## Computed ionisation energy, band gap and electron affinity for films that contain sulfur

The ionisation energy, band gap and electron affinity of 12 films that contain sulfur are given below. Each value is a calculated result. The calculations used rev-vdW-DF2 in CP2K. The geometry of each crystal was first relaxed with PBEsol.

```json
[
  {"crystal": "GeS2(110)", "crystal structure": "I-42d", "film": "9.8 Å", "ionisation energy (eV)": 6.350, "band gap (eV)": 1.923, "electron affinity (eV)": 4.43},
  {"crystal": "HfSnS4(110)", "crystal structure": "Imma", "film": "5.1 Å", "ionisation energy (eV)": 6.110, "band gap (eV)": 1.040, "electron affinity (eV)": 5.07},
  {"crystal": "Ga2SeS2(010)", "crystal structure": "Cc", "film": "9.8 Å", "ionisation energy (eV)": 6.083, "band gap (eV)": 1.412, "electron affinity (eV)": 4.67},
  {"crystal": "Zn3Hg2S5(11-20)", "crystal structure": "R3m", "film": "7.8 Å", "ionisation energy (eV)": 5.997, "band gap (eV)": 1.489, "electron affinity (eV)": 4.51},
  {"crystal": "Zn3CdHgS5(11-20)", "crystal structure": "R3m", "film": "3.9 Å", "ionisation energy (eV)": 5.966, "band gap (eV)": 2.173, "electron affinity (eV)": 3.79},
  {"crystal": "Cd2SeS(11-20)", "crystal structure": "R3m", "film": "4.2 Å", "ionisation energy (eV)": 5.955, "band gap (eV)": 1.982, "electron affinity (eV)": 3.97},
  {"crystal": "Cd5TeSe2S2(100)", "crystal structure": "Imm2", "film": "4.3 Å", "ionisation energy (eV)": 5.840, "band gap (eV)": 2.005, "electron affinity (eV)": 3.84},
  {"crystal": "ZnCd2SeS2(100)", "crystal structure": "I-4m2", "film": "4.1 Å", "ionisation energy (eV)": 5.733, "band gap (eV)": 1.929, "electron affinity (eV)": 3.80},
  {"crystal": "CsCSN(100)", "crystal structure": "Pnma", "film": "4.0 Å", "ionisation energy (eV)": 5.673, "band gap (eV)": 3.915, "electron affinity (eV)": 1.76},
  {"crystal": "PdSeS(010)", "crystal structure": "Pca2_1", "film": "5.9 Å", "ionisation energy (eV)": 5.389, "band gap (eV)": 0.846, "electron affinity (eV)": 4.54},
  {"crystal": "BaS2(010)", "crystal structure": "C2/c", "film": "9.4 Å", "ionisation energy (eV)": 4.582, "band gap (eV)": 1.704, "electron affinity (eV)": 2.88},
  {"crystal": "BaCu2S2(100)", "crystal structure": "I4/mmm", "film": "7.7 Å", "ionisation energy (eV)": 3.921, "band gap (eV)": 0.424, "electron affinity (eV)": 3.50}
]
```

- Crystals with a larger electron affinity mostly have a higher ionisation energy as well. This is a tendency, not a strict rule.
- PdSeS(010) and Zn3CdHgS5(11-20) go against this tendency. PdSeS(010) has the larger electron affinity, 4.54 eV against 3.79 eV. Yet its ionisation energy is lower, 5.389 eV against 5.966 eV.
- The electron affinity ranges from 1.76 eV to 5.07 eV. The low end is CsCSN(100). The high end is HfSnS4(110).